Calculated minimum direct gap, ionisation energy and electron affinity are given for 11 films with (100) faces. The calculations used optB88-vdW and were run in CP2K. Geometry relaxation had been carried out with PBEsol and was not repeated here.

| crystal | crystal structure | film | minimum direct gap (eV) | ionisation energy (eV) | electron affinity (eV) |
|---|---|---|---|---|---|
| HfO2(100) | – | 7 Å, O at the surface | 3.8 | 6.1 | 2.313 |
| CsScF4(100) | I-4m2 | 16.2 Å | 5.7 | 8.2 | 2.686 |
| Zn5TeSe2S2(100) | Imm2 | 4.0 Å | 1.8 | 5.3 | 3.546 |
| ZrTiO4(100) | Pmn2_1 | 3.9 Å | 4.2 | 7.8 | 3.558 |
| Sr2ZnAsP(100) | Cmc2_1 | 6.3 Å | 0.2 | 3.8 | 3.592 |
| Si2Ge(100) | C2/m | 11.7 Å, H-capped | 1.1 | 4.8 | 3.718 |
| Li2SnO3(100) | Cmc2_1 | 10.1 Å | 2.6 | 6.4 | 3.889 |
| Ga3SbAs2(100) | Imm2 | 8.2 Å | 1.0 | 4.8 | 3.946 |
| In5SbP4(100) | I-4m2 | 8.5 Å | 0.7 | 4.8 | 4.138 |
| ZnCd4Se3S2(100) | Imm2 | 8.3 Å | 1.6 | 5.9 | 4.274 |
| Al2InP3(100) | I-4m2 | 7.9 Å | 1.8 | 5.8 | 4.448 |

CsScF4(100) has the highest ionisation energy in this set (8.2 eV). The lowest value is that of Sr2ZnAsP(100) (3.8 eV). A larger minimum direct gap mostly goes with a higher ionisation energy in this set. The tendency does not hold for Zn5TeSe2S2(100) compared with ZnCd4Se3S2(100). With a larger minimum direct gap (1.8 eV, against 1.6 eV for ZnCd4Se3S2(100)), Zn5TeSe2S2(100) has a lower ionisation energy, 5.3 eV against 5.9 eV.